Below are the band gaps of 15 crystals that contain caesium. None of these numbers are measured. They come from HSE06@PBE calculations done in GPAW. For the structures themselves, a relaxation with PBE was done first, and these calculations start from it. The mean atomic mass in the table is not a calculated result. It follows directly from the formula.

| crystal | band gap (eV) | mean atomic mass (u) |
|---|---|---|
| Cs2Sn2Br3Cl3 (Amm2) | 1.700 | 84.93 |
| Cs2O (P6_3/mmc) | 2.120 | 93.94 |
| CsRbSnBr6 (F-43m) | 2.400 | 90.72 |
| CsRbAu2Se2 (Amm2) | 2.530 | 128.38 |
| CsGaSe3 (P2_1/c) | 2.627 | 87.91 |
| CsAgO (I4/mmm) | 2.905 | 85.59 |
| CsRbSnBr2Cl4 (I-4m2) | 3.181 | 70.97 |
| CsRbCaZnBr6 (F-43m) | 3.700 | 80.33 |
| CsLaHf2O6 (P4/mmm) | 4.968 | 72.48 |
| CsLiBrCl (R3m) | 5.333 | 63.80 |
| Cs3Rb2KBr3Cl3 (Cmm2) | 5.353 | 79.57 |
| Cs2ZrCl6 (Fm-3m) | 5.400 | 63.30 |
| Cs2Li2SiO4 (P-1) | 5.423 | 41.31 |
| Cs2RbBiF6 (Fm-3m) | 6.144 | 67.43 |
| Cs3RbF4 (Cmmm) | 7.223 | 70.02 |

The largest band gap in the table belongs to Cs3RbF4 (7.223 eV), and the smallest to Cs2Sn2Br3Cl3 (1.700 eV). In most cases, a crystal whose mean atomic mass is higher has a band gap that is smaller. The trend does not hold everywhere. CsRbAu2Se2 has a higher mean atomic mass than Cs2Sn2Br3Cl3 (128.38 u vs. 84.93 u), and still its band gap (2.530 eV) is larger than that of Cs2Sn2Br3Cl3 (1.700 eV). Another exception shows up when Cs3RbF4 is compared with Cs2ZrCl6. The mean atomic mass of Cs3RbF4 is higher, 70.02 u against 63.30 u, yet its band gap is larger: 7.223 eV for Cs3RbF4 and 5.400 eV for Cs2ZrCl6. Splitting the table helps here: the 3 crystals that contain tin average 2.427 eV in band gap, the others 4.477 eV. CsRbSnBr2Cl4 and Cs3RbF4 have nearly the same mean atomic mass (70.97 u and 70.02 u), but their band gaps differ clearly, at 3.181 eV and 7.223 eV.